# Table of maximum gap near the Fermi level and maximum atomic spin moment for point defects in crystals that contain silicon

CP2K 2026.2 was used with PBE+D3 to calculate maximum gap near the Fermi level and maximum atomic spin moment. The calculations cover 10 point defects in crystals that contain silicon. The table below gives the results. The calculations start from structures that had already been relaxed with PBEsol.

\begin{tabular}{lrrrr}
\hline
crystal & crystal structure & defect & max. gap near the Fermi level (eV) & max. spin moment of an atom (μB) \\
\hline
SnSiO4 & P2 & 8.33\% N & 1.395 & 0.74 \\
MgZnSi2O6 & R3 & Sb-doped, cell of 40 atoms & 2.689 & 0.40 \\
Si2N2O & Cmc2\_1 & N vacancy, cell of 29 atoms & 1.703 & 0.46 \\
Si2SnO6 & C2 & Sb-doped, cell of 36 atoms & 1.568 & 0.50 \\
Si3Ge3N8 & R-3m & 3.12\% C & 1.674 & 0.48 \\
Si3SnO8 & C2 & Si vacancy (site 2 of 2), cell of 23 atoms & 2.335 & 0.92 \\
MgSiN2 & I-42d & Mg vacancy, cell of 31 atoms & 2.487 & 0.48 \\
ZnSi2SnO7 & C2 & Sb-doped, cell of 33 atoms & 1.853 & 0.50 \\
SiO2 & P4\_12\_12 & B-doped, cell of 24 atoms & 6.625 & 0.25 \\
Si3N4 & P6\_3/m & N vacancy (site 1 of 2), cell of 41 atoms & 2.376 & 0.27 \\
\hline
\end{tabular}

As a rule, the maximum gap near the Fermi level is smaller in crystals whose maximum atomic spin moment is larger. The Si vacancy in Si3SnO8 and Si3Ge3N8 with 3.12% C are an example of an exception. Although the maximum atomic spin moment of the Si vacancy in Si3SnO8 is larger, at 0.92 μB against 0.48 μB, its maximum gap near the Fermi level is larger, at 2.335 eV against 1.674 eV. The maximum gap near the Fermi level ranges from 1.395 eV for SnSiO4 with 8.33% N to 6.625 eV for B-doped SiO2.